### Films with (110) faces: ionisation energy and electron affinity

For 11 films with (110) faces, we calculated the ionisation energy and electron affinity with PBE, running VASP. Here is what came out.

```
crystal	crystal structure	film	ionisation energy (eV)	electron affinity (eV)
BaLi4N2(110)	I4_1/amd	4.1 Å	2.15	2.051
Ba2AgSb(110)	Heusler	5.9 Å	2.71	2.603
YScN2(110)	P4/mmm	16.6 Å	3.22	3.154
SiC(110)	zinc blende	20.1 Å, H-capped	5.06	3.511
Pb5Se3S2(110)	C2/m	12.3 Å	4.75	3.844
Lu3Zn2AuSn3(110)	–	7 Å, Zn at the surface	4.10	3.963
InBi(110)	zinc blende	7.3 Å	4.16	4.080
AlP(110)	zinc blende	13.5 Å	5.71	4.618
AlSb(110)	zinc blende	6.5 Å	4.90	4.843
NbBO4(110)	I4_1/amd	6.7 Å	7.85	5.124
BP(110)	zinc blende	6.4 Å	5.77	5.124
```

At the top end of the ionisation energy column is NbBO4(110) (7.85 eV), and at the bottom end is BaLi4N2(110) (2.15 eV). Where the electron affinity is larger, the ionisation energy is usually higher too. Compare InBi(110) with SiC(110). The electron affinity is larger for InBi(110) (4.080 eV against 3.511 eV), but the ionisation energy of InBi(110) is lower (4.16 eV against 5.06 eV).